Calculated values of the density and volume per atom for 8 crystals of space group P6_3/mmc are summarized below. The calculations used r2SCAN as implemented in the unnamed plane-wave code. The mean atomic mass needs no calculation, since it follows from the chemical formula alone.

| crystal | density (g/cm³) | volume per atom (Å³) | mean atomic mass (u) |
|---|---|---|---|
| NaH | 1.2 | 16.3 | 12 |
| Ca | 1.5 | 43.3 | 40 |
| Cs | 1.8 | 124.2 | 133 |
| CsH | 2.8 | 39.2 | 67 |
| BaTe | 4.1 | 54.0 | 132 |
| LiNbSe2 | 5.9 | 18.2 | 64 |
| Mn | 8.4 | 10.9 | 55 |
| Cd | 8.7 | 21.4 | 112 |

The volume per atom ranges from 10.9 Å³ for Mn to 124.2 Å³ for Cs. In general, the volume per atom is larger where the mean atomic mass is higher, with some exceptions. LiNbSe2 runs against this trend. Its mean atomic mass is higher than that of Ca (64 u against 40 u), yet its volume per atom is smaller (18.2 Å³ against 43.3 Å³).